## How point defects in crystals that contain aluminium compare: change in volume per atom and distance to the site's neighbours

This table covers 10 point defects in crystals that contain aluminium. Its columns show the change in volume per atom and distance to the site's neighbours. Each value is the result of a calculation with PBEsol, done in Quantum ESPRESSO.

```
crystal	crystal structure	defect	change in volume (%)	mean distance to neighbours (Å)
YSc3Al3N7	R3m	14.3% Si	8.914	2.85
V2AlAuO7	C2	Zr-doped, cell of 33 atoms	2.536	2.00
Al10Cu4Ru	R-3m	10% Cd	2.391	2.59
Ti3Al2Cu2	I4mm	25% Pt	1.746	2.73
AlGa5N6	P3m1	5.56% O	1.247	2.02
Al6O	R-3m	N-doped, cell of 28 atoms	0.489	1.79
Al2Ga3P4N	R3m	25% S	0.478	2.42
AlGa3P4	P3m1	16.7% Si	-0.750	2.28
CaAl2	cubic Laves	12.5% Zr	-2.781	3.24
AlCo	P2_13	25% Si	-2.807	2.58
```

The distance to the site's neighbours and the change in volume per atom show no clear link in this table. The distance to the site's neighbours ranges from 1.79 Å for N-doped Al6O up to 3.24 Å for CaAl2 with 12.5% Zr.